**Minimum direct gaps in a set of crystals of space group Pccn that contain oxygen**

Using GPAW at the HSE06@PBE level, I obtained the minimum direct gaps for 6 crystals of space group Pccn that contain oxygen, as tabulated below. The geometries come from an earlier relaxation with PBEsol, not from the method used for the properties. The column of mean atomic masses reflects only the composition given by each formula, not the calculations.

| crystal | mean atomic mass (u) | minimum direct gap (eV) |
|---|---|---|
| CO2 | 14.7 | 8.17 |
| SiO2 | 20.0 | 7.47 |
| GeO2 | 34.9 | 5.16 |
| Bi2O3 | 93.2 | 3.31 |
| Sb2O3 | 58.3 | 2.80 |
| SnO2 | 50.2 | 2.23 |

CO2 shows the largest minimum direct gap in the table, 8.17 eV, while SnO2 shows the smallest, 2.23 eV. As a rule, though not without exceptions, the crystals with a larger minimum direct gap are those whose mean atomic mass is lower. An exception: Bi2O3 has a larger minimum direct gap than SnO2 (3.31 eV against 2.23 eV), yet its mean atomic mass of 93.2 u is higher than the 50.2 u of SnO2. The series CO2 8.17 eV, SiO2 7.47 eV, GeO2 5.16 eV, SnO2 2.23 eV shows a steady decline in minimum direct gap from one member to the next.